Table contents: electron affinity, minimum direct gap and ionisation energy of 10 films with (110) faces, from revPBE calculations performed with SIESTA. Structural relaxation was performed with PBE before the property calculations.

| crystal | crystal structure | film | electron affinity (eV) | minimum direct gap (eV) | ionisation energy (eV) |
|---|---|---|---|---|---|
| TiSiO4(110) | I4_1md | 4.4 Å | 4.4 | 3.356 | 7.750 |
| TaBiO4(110) | I4_1/amd | 5.3 Å | 4.2 | 3.037 | 7.228 |
| K3Ag2Cl5(110) | – | 11 Å, Ag at the surface | 4.1 | 2.561 | 6.609 |
| K3Na2Cl5(110) | – | 11 Å, Na at the surface | 1.7 | 4.181 | 5.846 |
| KCl(110) | – | 11 Å, K at the surface | 0.5 | 4.744 | 5.271 |
| SiC(110) | zinc blende | 4.6 Å, H-capped | 2.4 | 3.016 | 5.205 |
| Pb2SeS(110) | P4/mmm | 12.2 Å | 3.1 | 1.272 | 4.377 |
| LaSO(110) | Cmce | 8.2 Å | 1.4 | 2.132 | 3.428 |
| Sc4InN5(110) | I4/mmm | 4.6 Å | 2.4 | 1.065 | 3.416 |
| Ca3BN3(110) | P4/mmm | 5.1 Å | 1.1 | 1.304 | 2.397 |

In most cases the ionisation energy is higher where the minimum direct gap is larger. Compared with TaBiO4(110), KCl(110) has a larger minimum direct gap (4.744 eV against 3.037 eV), while its ionisation energy is lower (5.271 eV against 7.228 eV). The minimum direct gap of KCl(110), 4.744 eV, is the maximum of the set. The minimum, 1.065 eV, belongs to Sc4InN5(110). The minimum direct gap averages 3.829 eV over the 3 entries that contain chlorine and 2.169 eV over all other entries.